Calculated values (PET-MAD-S 1.6, UPET) of the lattice thermal conductivity at 300 K and lattice parameter a for 8 crystals of space group P-43m that contain arsenic follow.

```
crystal,lattice thermal conductivity at 300 K (W/(m K)),a (Å)
B4AsN3,39,3.963
B4As3N,72,4.511
Ga4AsP3,42,5.504
Ga4As3P,31,5.618
Ga3AlAs4,32,5.674
Al3InAs4,28,5.784
Ga4SbAs3,26,5.793
Ga4BiAs3,15,5.845
```

As a rule, a higher lattice thermal conductivity at 300 K goes with a smaller lattice parameter a, though not in every case. An exception: B4As3N, with lattice thermal conductivity at 300 K 72 W/(m K), has a lattice parameter a of 4.511 Å, while B4AsN3, with lattice thermal conductivity at 300 K 39 W/(m K), has 3.963 Å. So B4As3N has the higher lattice thermal conductivity at 300 K, but its lattice parameter a is larger. The 5 crystals that contain gallium have a mean lattice thermal conductivity at 300 K of 29 W/(m K), the others one of 46 W/(m K). Lattice thermal conductivity at 300 K ranges from 15 W/(m K) for Ga4BiAs3 to 72 W/(m K) for B4As3N.